# Crystals of three elements: densities of states near the Fermi level

Let us work through a set of 11 crystals of three elements. Their densities of states near the Fermi level were calculated with FLEUR MaX-R8.1 at the WC level and are listed below. The atomic positions and cell shapes were taken from a relaxation with PBE. Unlike the other columns, the mean atomic mass was not calculated with the method above but worked out from the formula.

<table>
<tr><th>crystal</th><th>structure</th><th>DOS within 0.2 eV of the Fermi level (states/eV per atom)</th><th>mean atomic mass (u)</th></tr>
<tr><td>Li4AsI</td><td>I4/mmm</td><td>0.11</td><td>38.3</td></tr>
<tr><td>LiMgCd</td><td>half-Heusler</td><td>0.51</td><td>47.9</td></tr>
<tr><td>HfTi3Si4</td><td>Pm</td><td>0.30</td><td>54.3</td></tr>
<tr><td>MnNi4Cu3</td><td>I4/mmm</td><td>0.96</td><td>60.0</td></tr>
<tr><td>TaMo3N4</td><td>P-3m1</td><td>0.37</td><td>65.6</td></tr>
<tr><td>TiTaAl2</td><td>I4/mmm</td><td>0.64</td><td>70.7</td></tr>
<tr><td>Mg2CdSb2</td><td>P-3m1</td><td>0.20</td><td>80.9</td></tr>
<tr><td>In3NiCu</td><td>P3m1</td><td>0.27</td><td>93.3</td></tr>
<tr><td>TaAlRu2</td><td>Heusler</td><td>0.03</td><td>102.5</td></tr>
<tr><td>HfPtSi2</td><td>Pmn2_1</td><td>0.30</td><td>107.4</td></tr>
<tr><td>AuPdSn8</td><td>C222</td><td>0.42</td><td>125.3</td></tr>
</table>

In this set of crystals, knowing the mean atomic mass tells us little about the density of states near the Fermi level. The highest density of states near the Fermi level in the table belongs to MnNi4Cu3 (0.96 states/eV per atom). The lowest belongs to TaAlRu2 (0.03 states/eV per atom).